Tabulated Debye temperature, maximum zone-centre phonon frequency without LO shift, Poisson's ratio and minimum optical phonon frequency of crystals that contain gold

The table below lists the Debye temperature, maximum zone-centre phonon frequency without LO shift, Poisson's ratio and minimum optical phonon frequency of 9 crystals that contain gold, calculated with EAM in LAMMPS 22 Jul 2025.

```
crystal     structure  elastic Debye temperature (K)  max. phonon at Γ, no LO shift (cm⁻¹)  Poisson's ratio  min. optical phonon at Γ (cm⁻¹)
FeNi2Au          R-3m                          246.2                                   268           0.3783                             55.7
AgAuPt2          P2/m                          214.3                                   193           0.3959                             57.5
Au8Pt          I4/mmm                          157.6                                   114           0.4210                             62.4
AgAuPd2          Pmm2                          228.5                                   182           0.3880                             66.6
Ag5Au4         I4/mmm                          196.4                                   155           0.3769                             70.9
Fe2Ni3Au3       P-4m2                          233.2                                   224           0.3760                             72.3
Au3Pd      Cu3Au type                          183.1                                   146           0.4092                             84.9
Ni2AgAu          C2/m                          239.6                                   221           0.3769                             91.3
Ni7Au           Fm-3m                          372.3                                   290           0.3188                             92.7
```

For most pairs of crystals, the one with the higher maximum zone-centre phonon frequency without LO shift has the lower Poisson's ratio. One counterexample is AgAuPt2, whose maximum zone-centre phonon frequency without LO shift of 193 cm⁻¹ is higher than that of Ag5Au4 (155 cm⁻¹). Its Poisson's ratio of 0.3959 is nevertheless higher than the 0.3769 found for Ag5Au4. Of all entries, Au8Pt shows the highest Poisson's ratio and Ni7Au the lowest, with values of 0.4210 and 0.3188.